This table gives the densities of states near the Fermi level of 17 crystals of two elements as calculated with PBEsol in GPAW with local orbitals. Lattice and atomic positions were taken from an earlier relaxation carried out with r2SCAN. Unlike the other columns, the mean atomic mass needs no calculation. It is fixed by the chemical formula.

```
crystal    structure  DOS within 0.2 eV of the Fermi level (states/eV per atom)  mean atomic mass (u)
GeSn        wurtzite                                                      0.034                 95.67
Ge5C            P3m1                                                      0.081                 62.53
GeSn            Imm2                                                      0.087                 95.67
Cu3Sn           Pmmn                                                      0.257                 77.34
Ag3Pt     Cu3Au type                                                      0.289                129.67
BaSi2      CdI2 type                                                      0.318                 64.50
CdSe       rock salt                                                      0.322                 95.69
NbGe2         P6_222                                                      0.431                 79.39
Fe2S3           R-3c                                                      0.651                 41.57
TiAu4           I4/m                                                      0.683                167.15
Hf3Si2        P4/mbm                                                      0.713                118.33
CoN      zinc blende                                                      0.718                 36.47
Fe2Se3          R-3c                                                      0.719                 69.72
AlRu       CsCl type                                                      0.786                 64.03
Fe2O3           R-3c                                                      1.282                 31.94
PtIr       CsCl type                                                      1.543                193.65
TiIr       CsCl type                                                      1.705                120.04
```

Sorting by mean atomic mass does not put the density of states near the Fermi level values into any recognisable order. Along Fe2O3 1.282 states/eV per atom, Fe2S3 0.651 states/eV per atom, Fe2Se3 0.719 states/eV per atom the density of states near the Fermi level does not move in one direction throughout, although only one element changes down the group.